For 10 films that contain tellurium, the band gap and surface energy were calculated with FLEUR at the PBEsol level. The results are given in the table.

| crystal | crystal structure | film | band gap (eV) | surface energy (J/m²) |
|---|---|---|---|---|
| PdPtTe4(010) | P2_1/c | 9.9 Å | 0.000 | 0.440 |
| EuTe(001) | rock salt | 15.9 Å | 0.000 | 0.405 |
| TlBiTe2(11-20) | R-3m | 11.2 Å | 0.000 | 0.425 |
| ZnNiTe2(10-10) | P-3m1 | 14.6 Å | 0.000 | 0.395 |
| Ge2Sb2Te5(110) | P-1 | 10.1 Å | 0.244 | 0.231 |
| HgTe(110) | zinc blende | 13.8 Å | 0.269 | 0.183 |
| GeSnTe2(010) | Cm | 8.6 Å | 0.483 | 0.309 |
| LiSbTe2(10-10) | P-3m1 | 11.1 Å | 0.757 | 0.370 |
| Pb2TeS(11-20) | R-3m | 8.7 Å | 1.054 | 0.332 |
| PbTe(001) | rock salt | 6.4 Å | 1.189 | 0.190 |

The highest surface energy in the table is found for PdPtTe4(010) (0.440 J/m²), and the lowest for HgTe(110) (0.183 J/m²). Crystals with a larger band gap tend to have a lower surface energy. A departure from this tendency is seen for LiSbTe2(10-10) and Ge2Sb2Te5(110). Although the band gap of LiSbTe2(10-10) (0.757 eV) is larger than that of Ge2Sb2Te5(110) (0.244 eV), its surface energy is higher, at 0.370 J/m² against 0.231 J/m². For Pb2TeS(11-20) relative to HgTe(110), too, the tendency is not observed. With 1.054 eV against 0.269 eV, the band gap of Pb2TeS(11-20) is larger, whereas its surface energy of 0.332 J/m² is higher than the value of 0.183 J/m² found for HgTe(110).